Survey of longitudinal speed of sound, maximum zone-centre phonon frequency without LO shift and formation energy in crystals of three elements

This table brings together the longitudinal speed of sound, maximum zone-centre phonon frequency without LO shift and formation energy of 11 crystals of three elements. The numbers come from calculations with MACE-MPA-0+D3(BJ) in MACE. One column, the mean atomic mass, is simply worked out from the formula rather than calculated.

<table>
<tr><th>crystal</th><th>structure</th><th>longitudinal speed of sound (km/s)</th><th>mean atomic mass (u)</th><th>max. phonon at Γ, no LO shift (cm⁻¹)</th><th>formation energy (eV/atom)</th></tr>
<tr><td>CdHg4Te5</td><td>Imm2</td><td>2.8</td><td>155.28</td><td>142</td><td>−0.15</td></tr>
<tr><td>Al3As2P</td><td>Imm2</td><td>6.6</td><td>43.63</td><td>406</td><td>−0.48</td></tr>
<tr><td>Zr3Si3N8</td><td>Pm</td><td>6.1</td><td>33.57</td><td>792</td><td>−1.16</td></tr>
<tr><td>GeTeO4</td><td>Cmmm</td><td>6.5</td><td>44.04</td><td>634</td><td>−1.38</td></tr>
<tr><td>MgGeO3</td><td>R-3c</td><td>6.7</td><td>28.99</td><td>747</td><td>−2.21</td></tr>
<tr><td>SnSiO4</td><td>C2</td><td>3.8</td><td>35.13</td><td>1111</td><td>−2.22</td></tr>
<tr><td>NbBiO4</td><td>P2/c</td><td>5.3</td><td>60.98</td><td>733</td><td>−2.28</td></tr>
<tr><td>Yb2SO</td><td>P4/mmm</td><td>4.3</td><td>98.54</td><td>321</td><td>−2.63</td></tr>
<tr><td>La2ZnO4</td><td>I4/mmm</td><td>5.7</td><td>58.17</td><td>645</td><td>−2.99</td></tr>
<tr><td>Sr2Ta2O7</td><td>Fd-3m</td><td>6.1</td><td>59.01</td><td>805</td><td>−3.22</td></tr>
<tr><td>Lu3GaO6</td><td>R3</td><td>5.3</td><td>69.06</td><td>617</td><td>−3.41</td></tr>
</table>

Among these crystals, MgGeO3 has the highest longitudinal speed of sound, at 6.7 km/s, while CdHg4Te5 has the lowest longitudinal speed of sound, at 2.8 km/s. Sorting the table by longitudinal speed of sound shows that the mean atomic mass mostly goes the other way, so a higher longitudinal speed of sound tends to go with a lower mean atomic mass. Not every crystal fits, though. Sr2Ta2O7 has a longitudinal speed of sound of 6.1 km/s against 3.8 km/s for SnSiO4, but its mean atomic mass, at 59.01 u, is higher than the 35.13 u of SnSiO4.